Change in volume per atom and distance to the site's neighbours across point defects in crystals that contain cobalt

The table we put together listed the change in volume per atom and distance to the site's neighbours of 9 point defects in crystals that contain cobalt, all calculated with MACE-MPA-0 in MACE.

| crystal | crystal structure | defect | change in volume (%) | mean distance to neighbours (Å) |
|---|---|---|---|---|
| CoPtO2 | R-3m | 25% Fe, −2.25% biaxial strain in the (0001) plane | 0.34 | 1.9801 |
| CoNi3O4 | Cmmm | Ga-doped, cell of 32 atoms | -0.16 | 2.0517 |
| CoPtSi4 | R-3m | Fe-doped, cell of 24 atoms | -0.10 | 2.3385 |
| HfCoNiSi2 | C2/m | Al-doped, cell of 30 atoms | 1.08 | 2.4139 |
| Co2NiSi6 | P-3m1 | 12.5% Al | 2.14 | 2.4863 |
| Fe2CoNi2 | Cm | 16.7% Mn | 0.05 | 2.5421 |
| Co3Pt5Si7Ge | Pm | 14.3% Al | 1.03 | 2.5871 |
| CoSi | CsCl type | 12.5% In | 10.69 | 2.6316 |
| Al4Co2AgRu | R-3m | Au-doped, cell of 32 atoms | 2.16 | 2.8290 |

The largest distance to the site's neighbours in the table belonged to Au-doped Al4Co2AgRu (2.8290 Å), and the smallest distance to the site's neighbours belonged to CoPtO2 with 25% Fe (1.9801 Å). On the whole, change in volume per atom and distance to the site's neighbours moved together here. Where the change in volume per atom was larger, the distance to the site's neighbours was mostly larger.

Take CoPtO2 with 25% Fe and Fe-doped CoPtSi4. CoPtO2 with 25% Fe had a larger change in volume per atom (0.34 % vs. -0.10 %) but a smaller distance to the site's neighbours (1.9801 Å vs. 2.3385 Å), which went against the trend. Al-doped HfCoNiSi2 and Fe2CoNi2 with 16.7% Mn broke the pattern too: Al-doped HfCoNiSi2 had the larger change in volume per atom, 1.08 % against 0.05 %, yet its distance to the site's neighbours was smaller, 2.4139 Å against 2.5421 Å.